Summary of elastic constant C11, lattice parameter a, elastic constant C33 and shear modulus across crystals of space group I-42d that contain selenium

This table holds elastic constant C11, lattice parameter a, elastic constant C33 and shear modulus of 6 crystals of space group I-42d that contain selenium, each computed with r2SCAN using GPAW.

\begin{tabular}{lrrrr}
\hline
crystal & C11 (GPa) & a (Å) & C33 (GPa) & shear modulus (GPa) \\
\hline
NaGaSe2 & 67.0 & 6.65 & 27.6 & 8.8 \\
NaAlSe2 & 69.3 & 6.61 & 28.1 & 10.8 \\
GaAgSe2 & 77.2 & 6.02 & 67.6 & 15.3 \\
ZnCdSe2 & 77.3 & 5.91 & 73.2 & 21.8 \\
Ga2GeSe & 93.2 & 5.73 & 97.4 & 35.6 \\
Ga2SiSe & 99.3 & 5.69 & 103.9 & 37.5 \\
\hline
\end{tabular}

Of all entries, NaGaSe2 has the largest lattice parameter a at 6.65 Å, while Ga2SiSe has the smallest at 5.69 Å. Here the lattice parameter a falls strictly as the elastic constant C11 rises: the one order exactly reverses the other.